For 17 crystals that contain scandium I ran optB88-vdW calculations in CP2K to get the band gap, density and volume per atom. The values are in the table.

```
crystal            band gap (eV)  density (g/cm³)  volume per atom (Å³)
ScHfW2Mo2 (Imm2)           0.000           11.864                  18.3
Sc3PbB (Pm-3m)             0.000            5.738                  20.4
Sc3TlB (Pm-3m)             0.000            5.695                  20.4
Sc2Ge2Te5 (Cm)             0.781            5.371                  30.0
ScGaO3 (R3c)               3.535            4.931                  11.0
ScGaO3 (R3)                3.576            4.760                  11.3
Sc3GaO6 (R3)               4.235            4.391                  11.4
Sc3SnB (Pm-3m)             0.000            4.369                  20.1
Sc3InB (Pm-3m)             0.000            4.247                  20.4
Sc3AlN4 (C2/m)             0.369            4.214                  10.7
Sc2Ge2O7 (C2/m)            4.211            4.115                  12.7
Sc2CN (P4/mmm)             0.000            3.986                  12.1
Sc2CdS4 (spinel)           0.966            3.481                  22.5
NaScI2N2 (P4/mbm)          0.000            3.282                  29.5
Sc2GeS4 (R3m)              0.278            3.154                  21.9
MgScB4 (Immm)              0.000            3.140                   9.9
ScPS4 (I-4)                1.510            2.429                  23.3
```

I checked whether the volume per atom tracks the band gap, and in this set it does not in any clear way.